Crystals that contain titanium: calculated minimum direct gaps

I ran PBE calculations in VASP for 16 crystals that contain titanium, and the table gives the resulting minimum direct gaps. The structures were not relaxed in these runs, as that had already been done with r2SCAN. Unlike the other columns, the mean atomic mass came from the formula alone.

```
crystal,mean atomic mass (u),minimum direct gap (eV)
TiZnCu2Se4 (I-42m),69.53,0.56
HfTi2Pb3O9 (Cmmm),69.32,2.13
TiTl2F6 (P-3m1),63.40,3.82
Ba4Zr3TiO12 (P4/mmm),53.14,2.05
Sr2HfTiO6 (Amm2),49.76,2.86
SrTi2PbO6 (P4/mmm),48.65,2.02
Cs2TiF6 (P-3m1),47.52,4.99
ZrHfTi2O8 (C2/m),41.12,2.35
Sr2ZrTiO6 (Fm-3m),41.03,2.44
ZrHfTiSiO8 (P2),39.47,2.66
Zr3TiO8 (Pmmm),37.46,1.75
ZrTi3O8 (P2),30.23,2.77
SrTiAl2O6 (I-42m),28.54,1.64
K2TiF6 (P-3m1),26.67,4.90
TiO2 (P4_2/mnm),26.62,1.86
MgTi2O5 (Cmcm),25.00,2.81
```

Across these crystals, knowing the mean atomic mass told little about the minimum direct gap. K2TiF6 and TiO2 had nearly the same mean atomic mass (26.67 u and 26.62 u) but clearly different minimum direct gap: 4.90 eV against 1.86 eV.